# Calculated electron affinity and minimum direct gap for films that contain aluminium

Each of the 7 films that contain aluminium in the table was calculated with PBE+D3 in GPAW 26.7.0, and the table gives the resulting electron affinity and minimum direct gap. The calculations start from structures that had previously been relaxed with PBEsol.

```json
[
  {"crystal": "KAlTe2(101)", "crystal structure": "I4/mcm", "film": "10.7 Å", "electron affinity (eV)": 2.837, "minimum direct gap (eV)": 2.0},
  {"crystal": "Li2AlGaO4(010)", "crystal structure": "C2/m", "film": "5.7 Å", "electron affinity (eV)": 3.023, "minimum direct gap (eV)": 3.1},
  {"crystal": "AlGaPN(010)", "crystal structure": "Cm", "film": "8.7 Å", "electron affinity (eV)": 3.917, "minimum direct gap (eV)": 0.9},
  {"crystal": "AlGaInP3(11-20)", "crystal structure": "P3m1", "film": "7.9 Å", "electron affinity (eV)": 4.125, "minimum direct gap (eV)": 1.6},
  {"crystal": "AlGa2As2P(100)", "crystal structure": "I-4m2", "film": "5.9 Å", "electron affinity (eV)": 4.957, "minimum direct gap (eV)": 0.7},
  {"crystal": "AlGa2P3(100)", "crystal structure": "I-4m2", "film": "5.8 Å", "electron affinity (eV)": 5.082, "minimum direct gap (eV)": 0.7},
  {"crystal": "Al3Cu2AgO6(100)", "crystal structure": "C2/m", "film": "6.5 Å", "electron affinity (eV)": 5.194, "minimum direct gap (eV)": 0.2}
]
```

In most pairs of crystals, the one with the larger electron affinity has the smaller minimum direct gap. The tendency does not hold for Li2AlGaO4(010) and KAlTe2(101). Although the electron affinity of Li2AlGaO4(010) is larger (3.023 eV compared with 2.837 eV), its minimum direct gap of 3.1 eV is larger than the 2.0 eV of KAlTe2(101). The electron affinity ranges from 2.837 eV for KAlTe2(101) to 5.194 eV for Al3Cu2AgO6(100).